**A look at the lattice parameter a, elastic constant C11 and Poisson's ratio of crystals of space group P312**

I ran SevenNet-0 calculations in SevenNet 0.13.0 for 10 crystals of space group P312, and the table collects the resulting lattice parameter a, elastic constant C11 and Poisson's ratio.

```
crystal,a (Å),C11 (GPa),Poisson's ratio
V6CN2,4.95,318.6,0.36
SrMnTeO6,5.16,176.2,0.30
KAuSeO6,5.22,128.5,0.33
ScAlCu2O4,5.32,197.9,0.33
Ta6CN2,5.35,383.0,0.37
CaMoSnO6,5.36,177.8,0.33
Nb6CN2,5.39,354.9,0.38
SrMoSnO6,5.40,161.9,0.34
BaTaSbO6,5.42,179.2,0.31
MoSnPbO6,5.43,161.4,0.34
```

Of all the crystals in the table, MoSnPbO6 has the largest lattice parameter a, 5.43 Å. The smallest lattice parameter a, 4.95 Å, belongs to V6CN2. Knowing the lattice parameter a of a crystal in this table does not help much in guessing its elastic constant C11. In the series V6CN2 4.95 Å, Nb6CN2 5.39 Å, Ta6CN2 5.35 Å, one element goes down its group each time, but the lattice parameter a neither rises nor falls throughout.